For 19 crystals of space group P-62m, the mean nearest-neighbour distance, elastic constant C12 and formation energy were calculated with PET-OMat-S, using UPET 0.3.1, and the results are collected in the table. Mean atomic masses were worked out from the formulas and do not depend on the method of calculation.

| crystal | mean nearest-neighbour distance (Å) | C12 (GPa) | mean atomic mass (u) | formation energy (eV/atom) |
|---|---|---|---|---|
| Zr3Ta3NiGe2 | 2.693 | 99.9 | 113.4 | -0.32 |
| TaW2N3 | 2.213 | 207.2 | 98.4 | -0.56 |
| TaN | 2.095 | 216.2 | 97.5 | -1.19 |
| NiReP | 2.263 | 207.0 | 92.0 | -0.28 |
| TaMnSi | 2.461 | 87.7 | 88.0 | -0.58 |
| VWSi | 2.517 | 171.8 | 87.6 | -0.28 |
| Rb5AgSe3 | 3.105 | 18.2 | 85.8 | -0.85 |
| Cs3NbAl2Ge3 | 3.032 | 35.5 | 84.8 | 0.16 |
| CoRhAs | 2.416 | 340.2 | 78.9 | -0.15 |
| Mo6Si2Ge | 2.572 | 217.6 | 78.3 | -0.14 |
| FeMoGe | 2.452 | 91.4 | 74.8 | -0.05 |
| FeAgP | 2.492 | 1528.3 | 64.9 | 0.34 |
| NbCoSi | 2.451 | 126.0 | 60.0 | -0.62 |
| VFeGe | 2.438 | 98.9 | 59.8 | -0.22 |
| Fe6SiGe2 | 2.377 | 127.9 | 56.5 | -0.17 |
| MgAgP | 2.639 | 79.4 | 54.4 | -0.29 |
| Zr3P2S3 | 2.585 | 104.7 | 54.0 | -1.17 |
| Mg10InPb | 3.192 | 26.9 | 47.1 | -0.03 |
| CaMgCdS3 | 2.585 | 43.1 | 45.5 | -1.23 |

The elastic constant C12 and the mean nearest-neighbour distance move mostly in opposite directions: a higher elastic constant C12 usually goes with a smaller mean nearest-neighbour distance. The elastic constant C12 of Mo6Si2Ge is higher than that of VFeGe, 217.6 GPa compared with 98.9 GPa, and still its mean nearest-neighbour distance is larger: 2.572 Å for Mo6Si2Ge, 2.438 Å for VFeGe.